# Crystals of space group I4/mmm that contain molybdenum and their lattice parameter a and product of resistivity and mean free path

The table holds 10 crystals of space group I4/mmm that contain molybdenum. It lists their lattice parameter a and product of resistivity and mean free path. The unnamed code was used to compute these with PBEsol.

| crystal | a (Å) | resistivity × mean free path (×10⁻¹⁶ Ω m²) |
|---|---|---|
| MoGe2 | 3.2968 | 35.7 |
| Pt2Mo | 3.3326 | 27.4 |
| LaMo2B2 | 3.6915 | 19.6 |
| TiMoGe | 3.7053 | 11.9 |
| TaMo2 | 3.1690 | 8.7 |
| NbMo2 | 3.1687 | 8.0 |
| Ta2Mo3 | 3.1772 | 7.6 |
| VMo2 | 3.0706 | 7.3 |
| W2Mo3 | 3.1382 | 6.8 |
| Ru2Mo | 2.6980 | 4.3 |

The product of resistivity and mean free path ranges from 4.3 ×10⁻¹⁶ Ω m² to 35.7 ×10⁻¹⁶ Ω m². The low end is Ru2Mo. The high end is MoGe2. The product of resistivity and mean free path mostly grows with the lattice parameter a. A few crystals may break this pattern. TiMoGe and MoGe2 go against this tendency. TiMoGe has the larger lattice parameter a, 3.7053 Å against 3.2968 Å. Yet its product of resistivity and mean free path is smaller, 11.9 ×10⁻¹⁶ Ω m² against 35.7 ×10⁻¹⁶ Ω m². The series VMo2 7.3 ×10⁻¹⁶ Ω m², NbMo2 8.0 ×10⁻¹⁶ Ω m², TaMo2 8.7 ×10⁻¹⁶ Ω m² replaces one element by the next in its group. Each step raises the product of resistivity and mean free path.